Point defects in crystals that contain palladium compared by change in volume per atom and distance to the site's neighbours

For this comparison I took 18 point defects in crystals that contain palladium and calculated their change in volume per atom and distance to the site's neighbours with MACE-MPA-0, using MACE 0.3.16.

```
crystal     crystal structure                                                                defect  change in volume (%)  mean distance to neighbours (Å)
FePd                     R-3m                                                              12.5% Ag                 0.777                            2.729
AuPd                     R-3m                                            Fe-doped, cell of 32 atoms                -0.467                            2.829
TiPd3                P6_3/mmc                                            Au-doped, cell of 48 atoms                 0.300                            2.806
LiPd2Sn               Heusler                                            Fe-doped, cell of 32 atoms                -0.698                            2.733
Fe6CoNi2Pd               P4mm                                                              16.7% Ga                 1.064                            2.785
CaPd5                  P6/mmm  Na-doped, +1.6% biaxial strain in the (0001) plane, cell of 36 atoms                -0.062                            3.354
PdPtSi2                P2_1/m                                                              12.5% Ge                 1.387                            2.662
Pd                        fcc                                             W-doped, cell of 27 atoms                -0.689                            2.746
Ni2Pd                    Immm                                                                10% Pt                 2.747                            2.660
BaPd2             cubic Laves                                            Au-doped, cell of 24 atoms                 0.200                            2.883
Na2PdC2                 P-3m1                     8.33% B, −1.2% biaxial strain in the (0001) plane                 0.411                            1.392
FeNiPdPt                 Pmmm                                                                25% Al                -0.402                            2.668
PdPb2                  I4/mcm                                            Ni-doped, cell of 24 atoms                -1.080                            2.941
NiPd                     C2/m                                                              5.56% Ag                 1.465                            2.726
PdS                    P4_2/m                                             N-doped, cell of 32 atoms                -2.606                            2.122
NiPdGe                 P4/nmm                                                              12.5% Fe                 0.122                            2.634
PdSe2                    Pa-3                                                              6.25% Cl                -0.212                            2.692
CaPdBr6                   R-3                                            Pt-doped, cell of 32 atoms                 0.114                            2.507
```

I looked for a link between the change in volume per atom and the distance to the site's neighbours in these crystals and did not find a clear one. The largest distance to the site's neighbours in the table belongs to Na-doped CaPd5, at 3.354 Å, and the smallest to Na2PdC2 with 8.33% B, at 1.392 Å.